# Calculated entropy at 298 K, mean nearest-neighbour distance and heat capacity at 300 K for crystals with the half-Heusler structure

The table lists 11 crystals with the half-Heusler structure. For each, it gives the entropy at 298 K, mean nearest-neighbour distance and heat capacity at 300 K. All values were calculated with PBEsol in Quantum ESPRESSO.

```
crystal	entropy at 298 K (J/(K·mol of atoms))	mean nearest-neighbour distance (Å)	isobaric heat capacity at 300 K (J/(K·mol of atoms))
KNaSe	41.9	3.1359	25.2
CaMgGe	31.9	2.9053	23.9
CdAgSb	48.4	2.8346	25.4
YPtSb	38.4	2.8254	24.4
MgAgSb	39.6	2.8030	24.8
LiInGe	33.4	2.7183	23.8
LiInSi	28.6	2.6818	22.8
LiMgAs	26.5	2.6651	22.7
MgNiSb	31.6	2.6026	24.1
LiAlSi	20.2	2.5525	21.3
VRuSi	28.4	2.4489	23.7
```

KNaSe has the largest mean nearest-neighbour distance in the table, at 3.1359 Å. VRuSi has the smallest, at 2.4489 Å. A larger mean nearest-neighbour distance mostly goes with a higher entropy at 298 K. The link is not strict. CaMgGe and MgAgSb break this trend. CaMgGe has the larger mean nearest-neighbour distance of the two, 2.9053 Å against 2.8030 Å. Yet its entropy at 298 K is lower: 31.9 J/(K·mol of atoms) against 39.6 J/(K·mol of atoms).